### Notes on density and volume per atom of crystals that contain tantalum

I ran PBEsol calculations in VASP for 16 crystals that contain tantalum and collected their density and volume per atom in the table below.

| crystal | structure | density (g/cm³) | volume per atom (Å³) |
|---|---|---|---|
| TaNbO5 | I4mm | 4.462 | 18.8 |
| TaSi3Ge2C2 | Cm | 6.459 | 14.0 |
| Zr2TiTaSi4 | Pmmm | 6.748 | 16.1 |
| Ca3Ta4SnO14 | R-3m | 6.873 | 13.0 |
| TaAlO4 | P2/c | 7.477 | 10.1 |
| TaV2Ge6 | C222 | 8.948 | 14.8 |
| TaPb2BiO6 | Amm2 | 8.985 | 16.6 |
| TiTa2VGe4 | P2/m | 9.278 | 16.8 |
| TaVCO | P-6m2 | 9.345 | 11.5 |
| TaNb5C3N3 | P31m | 9.378 | 10.7 |
| ScTaIn2 | Cmmm | 9.487 | 19.9 |
| Ta2V2CN | P3m1 | 11.270 | 12.0 |
| TaMn | Cmmm | 13.820 | 14.2 |
| TaAg | CsCl type | 13.915 | 17.2 |
| TaWGe | P4/nmm | 14.964 | 16.2 |
| Ta2Ni | I4/mcm | 15.307 | 15.2 |

In this set, knowing the density of a crystal tells me little about its volume per atom. Density is the mean atomic mass divided by the volume per atom. With mass in u and volume in Å³, I multiply by 1.6605 to get g/cm³. Taking only the 5 crystals that contain oxygen, I get a mean density of 7.428 g/cm³, against 10.870 g/cm³ for all other entries.